**Mean nearest-neighbour distance and formation energy of crystals that contain boron**

The rows hold 13 crystals that contain boron. Their mean nearest-neighbour distance and formation energy are calculated values, obtained with PBE+D3(BJ) in VASP. The mean atomic mass is not a calculated result. It follows from the formula.

```
crystal   structure  mean atomic mass (u)  mean nearest-neighbour distance (Å)  formation energy (eV/atom)
AlB3As4       P-6m2                 44.89                                 2.08                        0.73
AlB7As8        Pmm2                 43.88                                 1.97                        0.49
InBAs2           R3                 68.87                                 2.17                        0.39
InBP2            R3                 46.89                                 2.05                        0.24
AlB7P8         Pmm2                 21.90                                 1.87                        0.11
YGa2B3N6       P3m1                 28.74                                 1.77                        0.07
AlB3P4         C2/m                 22.91                                 1.91                        0.04
AlBP2          P3m1                 24.93                                 2.12                       -0.01
B2PN           P3m1                 16.65                                 1.71                       -0.01
Al2B4PN5       P3m1                 16.52                                 1.71                       -0.40
InB5PN5        Amm2                 22.49                                 1.52                       -0.41
InB5N6         Amm2                 21.08                                 1.50                       -0.55
InB6N7         Fmm2                 19.84                                 1.48                       -0.85
```

Formation energy and mean nearest-neighbour distance go together, as a rule. A higher formation energy mostly comes with a larger mean nearest-neighbour distance. One exception is AlB7P8. Its formation energy is higher than that of AlBP2, 0.11 eV/atom against -0.01 eV/atom. Yet its mean nearest-neighbour distance is smaller, 1.87 Å against 2.12 Å.